## Point defects in crystals that contain magnesium: gap between filled and empty levels and defect formation energy

For 11 point defects in crystals that contain magnesium, the gap between filled and empty levels and defect formation energy were calculated with LDA. The calculations were run in Quantum ESPRESSO 7.5, and the results are collected in the table.

```
crystal      crystal structure                                                                         defect  gap between filled and empty levels (eV)  defect formation energy (eV)
MgZnF4                    Cmmm                                                   Mg vacancy, cell of 23 atoms                                       0.0                        12.315
Mg2AlGa3O8                Imm2                                     Ga vacancy (4-fold site), cell of 27 atoms                                       0.0                        10.671
Mg2TiGeO6                   R3                                                   Ge vacancy, cell of 39 atoms                                       0.0                        11.512
MgO                   P4_2/mnm                                               H interstitial, cell of 33 atoms                                       0.0                         2.077
MgZn4CdO6                 P3m1                                     Zn vacancy (site 3 of 4), cell of 35 atoms                                       0.0                         5.774
MgHgSe2                   P3m1                                            Se-on-Hg antisite, cell of 36 atoms                                       0.3                         1.788
MgZnCdHgTe4                I-4                                            Cd-on-Mg antisite, cell of 32 atoms                                       0.6                         0.969
MgZn2CdO4                 P3m1                                            Zn-on-Cd antisite, cell of 32 atoms                                       0.7                        −1.176
MgTe               zinc blende                                                   Te vacancy, cell of 31 atoms                                       1.8                         1.837
MgZnO2                    R-3m                                            Mg-on-Zn antisite, cell of 28 atoms                                       3.1                        −3.024
Mg2ZnO3                  P-3m1  Mg-on-Zn antisite, +1.2% biaxial strain in the (0001) plane, cell of 24 atoms                                       3.5                        −2.995
```

Defect formation energy and gap between filled and empty levels tend to run in opposite directions: where the defect formation energy is higher, the gap between filled and empty levels is mostly smaller. This does not hold for every pair. The Te vacancy in MgTe has a higher defect formation energy than the Cd-on-Mg antisite in MgZnCdHgTe4 (1.837 eV against 0.969 eV), but a larger gap between filled and empty levels (1.8 eV against 0.6 eV).

Only neutral defects are considered, and atoms are taken to be exchanged with the pure elements in the energies given.